How crystals that contain gallium compare in density, volume per atom and band gap

For 11 crystals that contain gallium, we calculated the density, volume per atom and band gap with PBE+D3(BJ), using GPAW 26.7.0, and gathered the results in the table. Mean atomic masses need no calculations of this kind, since the formula fixes them.

| crystal | density (g/cm³) | volume per atom (Å³) | band gap (eV) | mean atomic mass (u) |
|---|---|---|---|---|
| AlGa2P2N (P3m1) | 3.86 | 17.37 | 0.0 | 40.40 |
| GaInSbP (P3m1) | 5.17 | 27.08 | 0.0 | 84.32 |
| LiGaI4 (P-4m2) | 4.78 | 33.84 | 0.0 | 97.38 |
| GaInO2 (P6_3/mmc) | 6.89 | 13.05 | 0.0 | 54.14 |
| Ga4SbAsP2 (Pm) | 4.80 | 23.24 | 0.0 | 67.19 |
| Ga2SiTe (P3m1) | 4.74 | 25.83 | 0.0 | 73.78 |
| GaAgSeS (Pm) | 6.33 | 18.92 | 0.0 | 72.16 |
| GaSe (C2/m) | 5.17 | 23.90 | 0.5 | 74.35 |
| Ga3TeSe2 (Cm) | 5.19 | 26.40 | 0.6 | 82.45 |
| Al2GaSb3 (I-4m2) | 4.67 | 28.95 | 0.8 | 81.49 |
| GaInP2 (Pmn2_1) | 4.46 | 22.92 | 1.0 | 61.62 |

Look down the table and a trend appears: crystals whose volume per atom is larger usually have a mean atomic mass that is higher. The trend does not hold for AlGa2P2N and GaInO2. With 17.37 Å³ against 13.05 Å³, AlGa2P2N is the one whose volume per atom is larger, but its mean atomic mass is lower (40.40 u against 54.14 u). Of all the crystals here, LiGaI4 has the largest volume per atom (33.84 Å³) and GaInO2 the smallest (13.05 Å³).

One caution applies here. Whether every one of these crystals can be made is not something such calculations reveal, and some are known only on paper.